**Computed volume per atom and density of states near the Fermi level for a set of crystals of space group P6_3/mmc that contain tungsten**

This table collects the volume per atom and density of states near the Fermi level of 6 crystals of space group P6_3/mmc that contain tungsten. The values come from r2SCAN calculations carried out in VASP 6.6.1.

```
crystal  volume per atom (Å³)  DOS within 0.2 eV of the Fermi level (states/eV per atom)
WP                     17.647                                                        0.9
Ir3W                   14.528                                                        0.5
WMoN2                  10.038                                                        0.3
W2GeC                  13.354                                                        0.4
WN                     10.085                                                        0.3
AlW2C                  13.181                                                        0.6
```

The density of states near the Fermi level and the volume per atom broadly increase together across the table. The trend does not hold for AlW2C against Ir3W. Although AlW2C has a higher density of states near the Fermi level, 0.6 states/eV per atom compared with 0.5 states/eV per atom, its volume per atom of 13.181 Å³ is smaller than the 14.528 Å³ of Ir3W.